# Volume per atom and elastic constant C11 of crystals that contain antimony

For 18 crystals that contain antimony, we collect here the volume per atom and elastic constant C11 as obtained from PET-OMAD-S calculations carried out in UPET.

```
crystal            volume per atom (Å³)  C11 (GPa)
IrSbSe (P2_13)                   19.708        262
PdPtSnSb (P3m1)                  20.104        155
NiCuSb2 (P-3m1)                  17.897        147
Ca3SbN (Pm-3m)                   22.145        132
AgSbSeS (R3m)                    21.465        107
Ga7Sb4As3 (R3m)                  25.998         97
Ga5Sb4P (R3m)                    26.731         93
Zr4Sb4C (I4/mmm)                 29.873         88
Al2InSb3 (I-4m2)                 30.817         87
GaSb (wurtzite)                  28.496         85
Ga5BiSb4 (I-4m2)                 29.105         83
Ga2In3Sb4P (R3m)                 30.185         79
GaIn4Sb3As2 (R3m)                30.815         78
In4SbAs2P (I-42m)                28.919         76
RbCdSb (P4/nmm)                  33.006         42
InCdSbS4 (I-4)                   26.374         29
K4ZnSbAs (R3m)                   38.461         24
ScCdSbS4 (I-4)                   26.426         19
```

The volume per atom and the elastic constant C11 broadly move in opposite directions: where the volume per atom is larger, the elastic constant C11 is usually lower. Among the departures from this tendency is Al2InSb3. Its volume per atom of 30.817 Å³ exceeds the 26.426 Å³ of ScCdSbS4, whereas its elastic constant C11 (87 GPa) is higher than the 19 GPa found for ScCdSbS4. Likewise, Zr4Sb4C has a larger volume per atom than InCdSbS4 (29.873 Å³ and 26.374 Å³, respectively), but the elastic constant C11 of Zr4Sb4C is higher: 88 GPa, compared with 29 GPa for InCdSbS4. If we separate the 4 crystals that contain arsenic from the rest, their mean volume per atom is 31.048 Å³, against 25.881 Å³ for the others.